Listed here are 14 crystals that contain gallium with their density, volume per atom and formation energy, as calculated with PBEsol in the unnamed code. Unlike the other columns, the mean atomic mass comes from the formula and not from any calculation.

| crystal | mean atomic mass (u) | density (g/cm³) | volume per atom (Å³) | formation energy (eV/atom) |
|---|---|---|---|---|
| YAl2Ga3N6 (P3m1) | 36 | 5.0 | 12.03 | -0.92 |
| AlGaAsP (P3m1) | 51 | 3.9 | 21.48 | -0.42 |
| Al2Ga3InP6 (Cm) | 47 | 3.7 | 21.26 | -0.25 |
| GaSn2 (P2) | 102 | 7.0 | 24.16 | 0.01 |
| AlGaInAsP2 (Cm) | 58 | 4.3 | 22.68 | -0.34 |
| Ga3Ag2 (P-3m1) | 85 | 7.7 | 18.30 | 0.04 |
| Ga7As5P2 (R3m) | 66 | 5.0 | 21.90 | -0.34 |
| Al3GaIn2N6 (P1) | 39 | 5.3 | 12.05 | -0.82 |
| Ga3PN2 (P3m1) | 45 | 5.3 | 14.01 | -0.29 |
| Ga3BSb3N (Cm) | 75 | 5.8 | 21.47 | 0.15 |
| Ga3AsN4 (P3m1) | 43 | 5.7 | 12.39 | -0.13 |
| AlGaIn4Sb6 (P3m1) | 107 | 5.5 | 32.66 | -0.06 |
| AlGa2Ag3O6 (C2/m) | 49 | 7.0 | 11.59 | -1.53 |
| AlGaPN (Pm) | 35 | 3.9 | 14.92 | -0.58 |

The highest formation energy in the table belongs to Ga3BSb3N (0.15 eV/atom), the lowest to AlGa2Ag3O6 (-1.53 eV/atom). On the whole, the mean atomic mass is higher where the formation energy is higher.

Compare Ga3AsN4 and AlGaAsP. Although the formation energy of Ga3AsN4 (-0.13 eV/atom) is higher than that of AlGaAsP (-0.42 eV/atom), the mean atomic mass of Ga3AsN4 (43 u) is lower than that of AlGaAsP (51 u). Among the crystals that contain aluminium, 8 in all, the formation energy averages -0.61 eV/atom. The remaining crystals average -0.09 eV/atom.